Crystals of space group Fm-3m that contain oxygen: Debye temperature and lattice parameter a

We calculated the Debye temperature and lattice parameter a of 12 crystals of space group Fm-3m that contain oxygen with MACE-MPA-0, using MACE. The results are collected in the table.

| crystal | elastic Debye temperature (K) | a (Å) |
|---|---|---|
| La2ScAlO6 | 557.5 | 7.858 |
| Ba2NbBiO6 | 334.7 | 8.725 |
| BaCaRu2O6 | 432.5 | 8.005 |
| Ca6SnPbO2 | 359.6 | 9.778 |
| Sr2SiGeO6 | 698.9 | 7.541 |
| Sr6SnPbO2 | 278.3 | 10.352 |
| SrGe2PbO6 | 530.9 | 7.780 |
| Ba2ZrTaO6 | 435.8 | 8.390 |
| NaNdZr2O6 | 536.8 | 8.301 |
| KLaZr2O6 | 547.0 | 8.345 |
| FeRuPb2O6 | 362.0 | 7.981 |
| Sr2LiReO6 | 398.3 | 7.936 |

On the whole, the Debye temperature tended to be lower where the lattice parameter a was larger. KLaZr2O6 and Sr2LiReO6 went against the tendency. The lattice parameter a was larger for KLaZr2O6 (8.345 Å) than for Sr2LiReO6 (7.936 Å), while the Debye temperature of KLaZr2O6 (547.0 K) was higher than that of Sr2LiReO6 (398.3 K).